This table brings together 16 crystals that contain fluorine and reports their formation energy, mean nearest-neighbour distance and density, which we compute with PET-MAD-S 1.6 in UPET.

| crystal | formation energy (eV/atom) | mean nearest-neighbour distance (Å) | density (g/cm³) |
|---|---|---|---|
| HgHF (half-Heusler) | -0.2560 | 2.35 | 9.1 |
| Cu2AsF (P-4m2) | -0.4686 | 2.20 | 6.0 |
| ZnCd2Br4F2 (Pmmm) | -1.4330 | 2.33 | 4.2 |
| Cs2PtI3F3 (Fmm2) | -1.6695 | 2.50 | 4.9 |
| TlAsF6 (R-3) | -2.3576 | 1.90 | 5.4 |
| Li2PtF6 (P4_2/mnm) | -2.3664 | 1.96 | 5.5 |
| SnF2 (P4_12_12) | -2.4075 | 2.09 | 4.8 |
| BaMgI2F2 (Cm) | -2.8536 | 2.42 | 4.6 |
| SrBIF4 (F-43m) | -3.0358 | 1.95 | 4.1 |
| MgCdF4 (Cmmm) | -3.1383 | 2.03 | 4.5 |
| Ba2GePbF12 (C2/m) | -3.1873 | 2.04 | 5.5 |
| Y2PF3 (Cmmm) | -3.2214 | 2.27 | 3.1 |
| Mg3CdF8 (Pm-3m) | -3.3735 | 2.17 | 4.3 |
| CsNbF6 (R-3) | -3.4479 | 2.06 | 3.9 |
| Ca2SF2 (P-3m1) | -3.5355 | 2.44 | 2.9 |
| Ca3CdF8 (Cmmm) | -3.8317 | 2.34 | 4.0 |

The table shows a tendency for the formation energy to increase along with the density. Compare Ba2GePbF12 with ZnCd2Br4F2: the density of Ba2GePbF12, 5.5 g/cm³, exceeds that of ZnCd2Br4F2, 4.2 g/cm³, yet the formation energy of Ba2GePbF12, -3.1873 eV/atom, is lower than the -1.4330 eV/atom of ZnCd2Br4F2. Ca3CdF8 has the lowest formation energy of the set and HgHF the highest, with -3.8317 eV/atom and -0.2560 eV/atom.